The values in the following table are the outward shift of the neighbours, maximum shift of a host atom and defect formation energy of 8 point defects in crystals that contain boron. I obtained them from r2SCAN+rVV10 calculations carried out in the unnamed plane-wave code.

| crystal | crystal structure | defect | mean outward shift of neighbours (Å) | max. shift of a host atom (Å) | defect formation energy (eV) |
|---|---|---|---|---|---|
| Sc3Al3GaIn4BN12 | P3 | N vacancy (site 1 of 8), cell of 23 atoms | 0.5 | 0.50 | 4.3 |
| B6PN5 | P31m | B vacancy (next to 3 N), cell of 35 atoms | 0.3 | 0.45 | 3.9 |
| Mg3BN3 | P4/mmm | Mg vacancy (4-fold site), cell of 55 atoms | 0.1 | 0.13 | 4.8 |
| Mg6Zn2BN | P4/mmm | B vacancy, cell of 39 atoms | 0.0 | 0.14 | -1.9 |
| LaIr3B2 | P6/mmm | La vacancy, cell of 35 atoms | 0.0 | 0.38 | 3.4 |
| InBP2 | R3m | P-on-In antisite, cell of 28 atoms | 0.0 | 0.18 | -0.2 |
| BP | P6_3/mmc | P vacancy, cell of 47 atoms | -0.1 | 0.10 | 6.8 |
| BN | R3m | N vacancy, cell of 49 atoms | -0.1 | 0.11 | 8.2 |

Where one crystal has a larger outward shift of the neighbours than another, its maximum shift of a host atom is usually larger too. The tendency does not hold for the Mg vacancy in Mg3BN3 and the La vacancy in LaIr3B2: with 0.1 Å the outward shift of the neighbours of the Mg vacancy in Mg3BN3 is larger than the 0.0 Å of the La vacancy in LaIr3B2, while the maximum shift of a host atom of the Mg vacancy in Mg3BN3, 0.13 Å, is smaller than that of the La vacancy in LaIr3B2, 0.38 Å. I find the largest maximum shift of a host atom for the N vacancy in Sc3Al3GaIn4BN12 and the smallest for the P vacancy in BP, at 0.50 Å and 0.10 Å respectively.

I treat the defects as neutral and take their energies for atoms exchanged with the pure elements.